The table lists the calculated densities of 8 crystals that contain vanadium, obtained with BLYP in VASP 6.6.1. The column of mean atomic mass comes from the formula, not from the calculations.

```
crystal	density (g/cm³)	mean atomic mass (u)
VB (Cmcm)	5.5	30.88
V2AlC (P6_3/mmc)	4.7	35.22
Zr3VC4 (Cmmm)	6.2	46.58
V2CrFe (Heusler)	7.0	52.43
V2FeMo (Heusler)	7.8	63.42
VRh (CsCl type)	8.6	76.93
V3Pt (Pm-3n)	10.0	86.98
VMo7 (P4/mmm)	9.3	90.32
```

In general, the mean atomic mass is higher for crystals whose density is higher. VB runs against this tendency: its density is higher than that of V2AlC (5.5 g/cm³ vs. 4.7 g/cm³), but its mean atomic mass is lower (30.88 u vs. 35.22 u).

The lower density of V2AlC relative to VB, despite heavier atoms, follows from its larger volume per atom: 12.47 Å³ for V2AlC and 9.38 Å³ for VB. The density ranges from 4.7 g/cm³ for V2AlC to 10.0 g/cm³ for V3Pt.